**Crystals of space group C2/m: effective electron mass and effective hole mass**

I computed effective electron mass and effective hole mass for 6 crystals of space group C2/m with LDA, using VASP 6.6.1. The results are in the table. Structural relaxation was done separately, with r2SCAN. The mean atomic mass is not computed. I derived it from the formula.

```
crystal       electron mass (mₑ)  hole mass (mₑ)  mean atomic mass (u)
TiSi3O8                    2.324           1.434                  21.7
ZrSi3O8                    1.186           1.575                  25.3
Si3SnO8                    0.391           1.296                  27.6
Sc4AlInN6                  0.401           0.489                  33.8
Y4HfTi2SnO14               1.544           1.107                  44.2
In2Ge2O7                   0.237           1.178                  44.3
```

A higher mean atomic mass tends to go with a smaller effective hole mass, though not in every case. Compare In2Ge2O7 and Sc4AlInN6. The mean atomic mass of In2Ge2O7 is higher (44.3 u against 33.8 u), but its effective hole mass, 1.178 mₑ, is larger than that of Sc4AlInN6, 0.489 mₑ.